**Calculated density of states near the Fermi level, density and lattice parameter c of crystals of space group Pmmn that contain arsenic**

Listed are 6 crystals of space group Pmmn that contain arsenic together with their density of states near the Fermi level, density and lattice parameter c. The numbers come from calculations with r2SCAN, run in VASP.

```
crystal,DOS within 0.2 eV of the Fermi level (states/eV per atom),density (g/cm³),c (Å)
ScTaCdAs,0.559,8.311,8.607
ScTaZnAs,0.419,8.147,7.848
ScTaInAs,0.443,8.233,8.569
ScTaSnAs,0.606,8.236,8.485
MgScTaAs,0.609,6.526,8.989
ScTaAlAs,0.327,7.070,8.288
```

The largest lattice parameter c in the table belongs to MgScTaAs, at 8.989 Å. At the other end, ScTaZnAs has the smallest lattice parameter c, at 7.848 Å. The density of states near the Fermi level mostly follows the lattice parameter c. Crystals whose lattice parameter c is larger generally show a higher density of states near the Fermi level. Compare ScTaCdAs with ScTaSnAs. The lattice parameter c is 8.607 Å for ScTaCdAs and 8.485 Å for ScTaSnAs, so ScTaCdAs has the larger lattice parameter c. Even so, its density of states near the Fermi level is lower: 0.559 states/eV per atom against 0.606 states/eV per atom. ScTaCdAs and ScTaInAs have nearly the same lattice parameter c (8.607 Å and 8.569 Å), but their densities of states near the Fermi level differ clearly: 0.559 states/eV per atom against 0.443 states/eV per atom.